Below, distance to the site's neighbours, change in volume per atom and maximum atomic spin moment for 8 lead-doped crystals. All of it was calculated in the unnamed plane-wave code at the PBEsol level.

| crystal | crystal structure | defect | mean distance to neighbours (Å) | change in volume (%) | max. spin moment of an atom (μB) |
|---|---|---|---|---|---|
| FeCo2Si | Heusler | Pb-doped, cell of 32 atoms | 2.56 | 3.28 | 2.8 |
| Lu3GaO6 | R-3 | Pb-doped, cell of 40 atoms | 2.27 | 3.79 | 0.1 |
| SrCaSb | I4/mmm | Pb-doped, cell of 30 atoms | 3.37 | 0.19 | 0.0 |
| Fe2O3 | R-3c | Pb-doped, cell of 40 atoms | 2.19 | 7.48 | 3.3 |
| SmCu4Ag | F-43m | Pb-doped, cell of 24 atoms | 3.03 | 2.01 | 5.5 |
| Co | fcc | Pb-doped, cell of 27 atoms | 2.59 | 3.61 | 1.7 |
| TiNiBi2S6 | R3 | Pb-doped, cell of 40 atoms | 2.86 | −0.61 | 1.0 |
| CaAl2O4 | P2_1/m | Pb-doped, cell of 28 atoms | 2.25 | 7.12 | 0.2 |

Crystals with a larger change in volume per atom tend to have a smaller distance to the site's neighbours, though not in every case. Pb-doped SrCaSb breaks this: its change in volume per atom is larger than that of Pb-doped TiNiBi2S6, 0.19 % against −0.61 %, yet its distance to the site's neighbours is larger, 3.37 Å against 2.86 Å. The change in volume per atom spans from Pb-doped TiNiBi2S6, at −0.61 %, to Pb-doped Fe2O3, at 7.48 %.